## Table of Debye temperature and minimum direct gap, crystals of three elements

The following table contains the Debye temperature and minimum direct gap of 7 crystals of three elements. All values are calculated, using WC in GPAW 26.7.0.

| crystal | elastic Debye temperature (K) | minimum direct gap (eV) |
|---|---|---|
| InAlSb2 (P-4m2) | 231.98 | 0.53 |
| Ga5As4P (I-4) | 344.41 | 0.58 |
| AlInAs2 (P-4m2) | 293.91 | 0.63 |
| Al2SbAs (P-4m2) | 323.21 | 0.64 |
| ZrNiSn (half-Heusler) | 393.55 | 0.89 |
| ScNiSb (half-Heusler) | 409.15 | 1.30 |
| ZrCoP (half-Heusler) | 492.85 | 2.03 |

On the whole, the Debye temperature is higher where the minimum direct gap is larger, though the tendency is not strict. The tendency does not hold for AlInAs2 and Ga5As4P. Although the minimum direct gap of AlInAs2 is larger (0.63 eV, compared with 0.58 eV), its Debye temperature of 293.91 K is lower than the 344.41 K of Ga5As4P.